The table below lists maximum atomic spin moment and density of states near the Fermi level for 15 films that contain manganese, all calculated with PBE in VASP.

```
crystal            crystal structure                     film  max. spin moment of an atom (μB)  DOS within 0.2 eV of the Fermi level (states/eV per atom)
MnFeCo5(100)                       –   8 Å, Mn at the surface                               3.7                                                      1.129
MnFeNi(110)                        –   8 Å, Fe at the surface                               3.8                                                      1.109
Mn3Sn(0001)                 P6_3/mmc                    8.6 Å                               3.0                                                      1.071
MgMn2Ir(100)                    Ama2                    6.7 Å                               3.8                                                      1.010
MnFe2Co2(001)                   C2/m                    9.1 Å                               2.8                                                      1.006
VMnNi4Si2(110)                     –    8 Å, V at the surface                               3.3                                                      0.997
Mn4Al2PbSb(100)                    –  10 Å, Pb at the surface                               3.4                                                      0.796
NbMnAs2(10-10)                 P-3m1                    9.3 Å                               3.4                                                      0.750
MnB(001)                           –   8 Å, Mn at the surface                               2.4                                                      0.657
Mn4Al6Co5Ni5(110)                  –  10 Å, Mn at the surface                               3.5                                                      0.646
MnGaNi2(100)                  I4/mmm                    3.8 Å                               3.9                                                      0.593
Mn3CdTe4(10-10)                P-3m1                    7.3 Å                               3.9                                                      0.592
LaMnSi2(001)                    Cmcm                    6.0 Å                               3.0                                                      0.517
Mn3Pt5Re2Sb5(110)                  –  11 Å, Re at the surface                               4.0                                                      0.499
V3Mn3S2O10(100)                    –   10 Å, S at the surface                               3.6                                                      0.270
```

Knowing the density of states near the Fermi level here doesn't tell you much about the maximum atomic spin moment.